Point defects in crystals that contain gold, density of states near the Fermi level and maximum shift of a host atom

For each of 12 point defects in crystals that contain gold, the density of states near the Fermi level and maximum shift of a host atom were calculated with r2SCAN, using the unnamed plane-wave code, and are entered in the table.

```
crystal      crystal structure                                                                        defect  DOS within 0.4 eV of the Fermi level (states/eV per atom)  max. shift of a host atom (Å)
Zr3Au                    Pm-3n                                              C interstitial, cell of 33 atoms                                                      0.860                          0.394
Sr2AlGa3Au4              P-4m2                                    Ga vacancy (5-fold site), cell of 29 atoms                                                      0.425                          0.330
Ga2InAu2              P6_3/mmc                                                  Au vacancy, cell of 29 atoms                                                      0.351                          0.315
RbIn2Au4                I4/mcm                                           In-on-Au antisite, cell of 28 atoms                                                      0.343                          0.264
ThAu2                   P6/mmm                                           Au-on-Th antisite, cell of 36 atoms                                                      0.635                          0.167
Cu3AuSn4                  P2/m                                                  Au vacancy, cell of 31 atoms                                                      0.331                          0.162
Cu8Ag3AuSn4                 Cm                             Ag-on-Cu antisite (site 6 of 6), cell of 32 atoms                                                      0.273                          0.140
BaAu5                   P6/mmm                                    Au vacancy (6-fold site), cell of 35 atoms                                                      0.380                          0.126
CaAl8Au4Si                P4mm                                    Au vacancy (site 3 of 4), cell of 27 atoms                                                      0.272                          0.122
NaAu2                 I4_1/amd  Au-on-Na antisite, −0.5% biaxial strain in the (001) plane, cell of 24 atoms                                                      0.249                          0.113
Au                         hcp                                              B interstitial, cell of 37 atoms                                                      0.264                          0.109
CaAu5                    F-43m                                   Au vacancy (16-fold site), cell of 23 atoms                                                      0.287                          0.016
```

On the whole, crystals with a higher density of states near the Fermi level also have a larger maximum shift of a host atom, though not without exception. Against the trend, the Au-on-Th antisite in ThAu2 has a maximum shift of a host atom of 0.167 Å, smaller than the 0.315 Å of the Au vacancy in Ga2InAu2, even though its density of states near the Fermi level of 0.635 states/eV per atom is higher than the 0.351 states/eV per atom of the Au vacancy in Ga2InAu2. Range of density of states near the Fermi level: from 0.249 states/eV per atom for the Au-on-Na antisite in NaAu2 up to 0.860 states/eV per atom for the C interstitial in Zr3Au.